The table lists 8 crystals of space group F222 that contain silicon with their lattice parameter b, density and transverse speed of sound. I calculated all values with PET-OMAD-S in UPET.

| crystal | b (Å) | density (g/cm³) | transverse speed of sound (km/s) |
|---|---|---|---|
| HfNbSi4 | 8.400 | 7.0 | 3.9 |
| TiNbSi2Ge2 | 8.440 | 6.4 | 4.1 |
| ZrHfSi4 | 8.528 | 6.6 | 3.5 |
| TiNbSi4 | 8.259 | 5.0 | 4.7 |
| HfTiSi4 | 8.366 | 6.3 | 3.8 |
| TiTaSi2Ge2 | 8.435 | 8.0 | 3.7 |
| TiVSi2Ge2 | 8.248 | 5.9 | 4.3 |
| HfTaSi4 | 8.391 | 8.7 | 3.6 |

For density, the range runs from 5.0 g/cm³ for TiNbSi4 up to 8.7 g/cm³ for HfTaSi4. Where the transverse speed of sound is higher, the density is usually lower. Compare TiTaSi2Ge2 with ZrHfSi4: TiTaSi2Ge2 has the higher transverse speed of sound (3.7 km/s versus 3.5 km/s), but a density (8.0 g/cm³) that is higher than that of ZrHfSi4 (6.6 g/cm³). The series TiVSi2Ge2 5.9 g/cm³, TiNbSi2Ge2 6.4 g/cm³, TiTaSi2Ge2 8.0 g/cm³ varies a single element down its group. The density rises throughout. The crystals that contain titanium, 5 in number, average 6.3 g/cm³ in density, while the rest average 7.4 g/cm³.